Here we turn to 8 crystals of four elements. Their elastic constant C12 and Debye temperature, as listed in the table, come from calculations with MACE-MPA-0 performed in MACE 0.3.16. Strictly speaking, the mean atomic mass is not an outcome of the calculations but a consequence of the composition given by the formula.

| crystal | structure | mean atomic mass (u) | C12 (GPa) | elastic Debye temperature (K) |
|---|---|---|---|---|
| SnPb3Te3S | P4/mmm | 144 | 38.36 | 173.4 |
| BeCdPb2As4 | I-42m | 104 | 51.14 | 179.9 |
| BaNbPO2 | P4/mmm | 59 | 137.31 | 383.6 |
| KSn2BiO6 | Fm-3m | 58 | 98.51 | 473.2 |
| Ba2ZrSnO6 | Fm-3m | 58 | 81.24 | 483.3 |
| ScHfTaO6 | P4_2nm | 56 | 175.10 | 518.2 |
| LuYAl2O6 | P-3m1 | 41 | 115.80 | 555.9 |
| Li2TaAsO6 | R-3 | 37 | 58.57 | 641.5 |

Where the mean atomic mass is higher, the Debye temperature is usually lower. At the upper end of the Debye temperature values stands Li2TaAsO6 with 641.5 K. The lower end is held by SnPb3Te3S, with 173.4 K.